Using PBEsol as implemented in GPAW, the maximum atomic spin moment and Fermi velocity of 10 crystals of space group P-6m2 were calculated. The results are shown below.

```
crystal	max. spin moment of an atom (μB)	mean Fermi velocity (×10⁵ m/s)
AlCo3	1.655	3.077
Co3Ni	1.677	3.052
CoNiRu2	0.989	3.477
FeCo2Ni	2.204	2.528
MnZnTe2	4.097	2.721
Co3Ir	1.731	2.661
MnZnSe2	4.177	2.849
Co3Cu	1.604	2.762
CoRu2Mo	1.226	3.657
FeCo3	2.061	2.579
```

In general, the maximum atomic spin moment tends to be smaller where the Fermi velocity is higher, though not in every case. For MnZnSe2 (Fermi velocity 2.849 ×10⁵ m/s, maximum atomic spin moment 4.177 μB) and Co3Ir (Fermi velocity 2.661 ×10⁵ m/s, maximum atomic spin moment 1.731 μB), the tendency fails: the higher Fermi velocity belongs to MnZnSe2, yet its maximum atomic spin moment is larger. The tendency is broken again by Co3Ni and Co3Cu. With 3.052 ×10⁵ m/s, the Fermi velocity of Co3Ni is higher than the 2.762 ×10⁵ m/s of Co3Cu, whereas its maximum atomic spin moment is larger, at 1.677 μB compared with 1.604 μB. Of all entries, CoNiRu2 has the smallest maximum atomic spin moment at 0.989 μB, and MnZnSe2 the largest at 4.177 μB. A similar Fermi velocity does not mean a similar maximum atomic spin moment here: MnZnTe2 and Co3Cu have Fermi velocities of 2.721 ×10⁵ m/s and 2.762 ×10⁵ m/s, but maximum atomic spin moments of 4.097 μB and 1.604 μB.